We calculated the maximum gap near the Fermi level and substitution energy of 9 point defects in crystals that contain titanium with r2SCAN. The runs were done in VASP. The table shows the results.

| crystal | crystal structure | defect | max. gap near the Fermi level (eV) | substitution energy (eV) |
|---|---|---|---|---|
| TiO2 | I4_1/amd | Au-doped, cell of 30 atoms | 0.913 | 11.902 |
| BaTiO3 | R3m | Br-doped, cell of 35 atoms | 2.599 | 5.069 |
| PbTiO3 | P4mm | Ir-doped, cell of 40 atoms | 1.387 | 4.040 |
| Ti3PbO7 | P2_1/m | Ge-doped, cell of 44 atoms | 1.822 | 0.800 |
| TiSiC2 | P3m1 | Al-doped, cell of 36 atoms | 1.244 | 1.028 |
| MgTiNi2Sb2 | I-42d | Cu-doped, cell of 24 atoms | 0.363 | 1.384 |
| BaSr2Ti3O9 | P-3m1 | Zr-doped, cell of 30 atoms | 2.350 | −0.561 |
| SrTiO3 | I4/mcm | Pd-doped, cell of 40 atoms | 1.433 | 9.085 |
| La2Ti2O7 | Cmc2_1 | Sc-doped, cell of 44 atoms | 3.322 | 2.164 |

There is no clear link between the substitution energy and the maximum gap near the Fermi level here. The largest value of the substitution energy is 11.902 eV, for Au-doped TiO2. The smallest is −0.561 eV, for Zr-doped BaSr2Ti3O9. Defect energies here are for neutral defects. Atoms come from or go to the pure elements.